The bulk modulus, Debye temperature and elastic constant C11 of crystals that contain gallium

The following table holds the bulk modulus, Debye temperature and elastic constant C11 of 14 crystals that contain gallium. Each value was obtained from a MACE-MPA-0 calculation in MACE.

```
crystal            bulk modulus (GPa)  elastic Debye temperature (K)  C11 (GPa)
Sc4GaN5 (R-3m)                  200.3                            778     403.91
GaFe3C (Pm-3m)                  222.3                            558     402.49
Al5GaN6 (P31m)                  178.0                            810     348.95
YSc2Ga2N5 (R-3m)                182.1                            564     331.71
TaGaC2 (R3m)                    151.9                            366     258.52
MgGa4CdO8 (R3m)                 155.5                            467     252.01
GaP (rock salt)                  91.6                            431     204.85
Mg3GaInO6 (R3m)                 129.7                            492     195.81
GaBP2 (R3m)                      95.4                            465     143.56
Ga3In5Ni4 (P-43m)                76.7                            244     120.45
GaIn3Pt2 (P-4m2)                 84.2                            177     118.29
Ga2SbAs (P-4m2)                  50.9                            254      92.54
GaInSb2 (R3m)                    44.6                            204      78.11
GaInSb2 (P4/mmm)                 48.2                            186      73.38
```

The Debye temperature is highest for Al5GaN6 (810 K). It is lowest for GaIn3Pt2 (177 K). As a rule, a higher Debye temperature goes with a higher elastic constant C11, though the rule need not hold for every pair. One exception is Mg3GaInO6. Its Debye temperature of 492 K exceeds the 366 K of TaGaC2, but its elastic constant C11 (195.81 GPa) is lower than that of TaGaC2 (258.52 GPa). For the 3 crystals that contain nitrogen, the mean Debye temperature is 717 K. It is 349 K for all other crystals.